## Density of states near the Fermi level and volume per atom of crystals of space group Cmcm

Listed here are 12 crystals of space group Cmcm together with their density of states near the Fermi level and volume per atom, each obtained from an AM05 calculation in VASP 6.6.1.

```
crystal  DOS within 0.2 eV of the Fermi level (states/eV per atom)  volume per atom (Å³)
NiB                                                            0.3                  7.80
NiCu2                                                          0.5                 10.96
Re3B                                                           0.5                 12.16
AlCu2                                                          0.3                 12.27
Cu2Pt                                                          0.3                 12.68
TiCu2                                                          0.5                 12.87
Al2Ru                                                          0.4                 13.67
Pd                                                             1.6                 15.16
ThRh                                                           0.6                 22.34
ThPt                                                           0.7                 23.82
ThAu                                                           1.0                 25.03
ThAl                                                           1.0                 25.90
```

Crystals with a larger volume per atom mostly also have a higher density of states near the Fermi level. For Cu2Pt (volume per atom 12.68 Å³, density of states near the Fermi level 0.3 states/eV per atom) and NiCu2 (volume per atom 10.96 Å³, density of states near the Fermi level 0.5 states/eV per atom), the tendency fails: the larger volume per atom belongs to Cu2Pt, yet its density of states near the Fermi level is lower. Averaged over the 4 crystals that contain thorium, the volume per atom is 24.27 Å³, compared with 12.20 Å³ for the rest. At 25.90 Å³, the volume per atom of ThAl is the largest listed here. The smallest value, 7.80 Å³, is that of NiB.